Comparing transverse speed of sound, shear modulus and longitudinal speed of sound across crystals of two elements

Here, 10 crystals of two elements are listed with their transverse speed of sound, shear modulus and longitudinal speed of sound. Each value was computed with vdW-DF-C09 in SIESTA 5.4.2.

| crystal | structure | transverse speed of sound (km/s) | shear modulus (GPa) | longitudinal speed of sound (km/s) |
|---|---|---|---|---|
| VRh3 | Cu3Au type | 3.927 | 172.52 | 6.8 |
| RuO2 | Pa-3 | 4.551 | 162.37 | 8.3 |
| Al2Ru | I4/mmm | 4.511 | 125.56 | 7.4 |
| WO3 | P4/nmm | 3.805 | 99.62 | 6.8 |
| HfZn2 | cubic Laves | 2.644 | 75.96 | 4.6 |
| CuO | rock salt | 2.717 | 53.13 | 6.2 |
| WS3 | ReO3 type | 3.083 | 43.83 | 6.0 |
| MgAg | CsCl type | 2.453 | 37.17 | 4.5 |
| SrH2 | Pnma | 2.803 | 27.00 | 4.7 |
| PdSe2 | Pa-3 | 1.849 | 24.90 | 4.1 |

Crystals with a higher shear modulus tend to have a higher longitudinal speed of sound as well. This is a general trend and not a strict rule. One exception can be seen when HfZn2 is compared with WS3. HfZn2 has the higher shear modulus, 75.96 GPa against 43.83 GPa. But its longitudinal speed of sound is lower, 4.6 km/s against 6.0 km/s. Among these crystals, the shear modulus is highest for VRh3, with 172.52 GPa. It is lowest for PdSe2, with 24.90 GPa.